## Calculated volume per atom and band gap of crystals that contain gallium

Listed: 10 crystals that contain gallium, with their volume per atom and band gap from WC calculations in GPAW 26.7.0. Mean atomic mass: taken from the formula, not from the calculations.

| crystal | structure | volume per atom (Å³) | mean atomic mass (u) | band gap (eV) |
|---|---|---|---|---|
| ScAlGaInO6 | R3 | 10.507 | 35.2 | 3.12 |
| LuGaO3 | R-3c | 10.947 | 58.5 | 3.47 |
| YGaO3 | cubic perovskite | 11.225 | 41.3 | 2.71 |
| GaAu3 | Cu3Au type | 17.066 | 165.2 | 0.00 |
| Ga4SbP3 | P-43m | 22.413 | 61.7 | 0.38 |
| Ga5As4P | I-4 | 22.502 | 67.9 | 0.58 |
| AlGa2As3 | I-4m2 | 22.997 | 65.2 | 0.77 |
| GaIn2As3 | Imm2 | 26.347 | 87.4 | 0.00 |
| GaInSbP | P3m1 | 26.999 | 84.3 | 0.00 |
| Al2GaSb3 | P3m1 | 28.941 | 81.5 | 0.52 |

In most cases, the crystal with the larger volume per atom also has the higher mean atomic mass. AlGa2As3 and GaAu3 go against this. AlGa2As3 has the larger volume per atom (22.997 Å³ against 17.066 Å³), yet its mean atomic mass is lower: 65.2 u against 165.2 u.

For the 3 crystals that contain oxygen, the volume per atom averages 10.893 Å³. For the remaining crystals it averages 23.895 Å³. Of all entries, Al2GaSb3 has the largest volume per atom and ScAlGaInO6 the smallest: 28.941 Å³ and 10.507 Å³.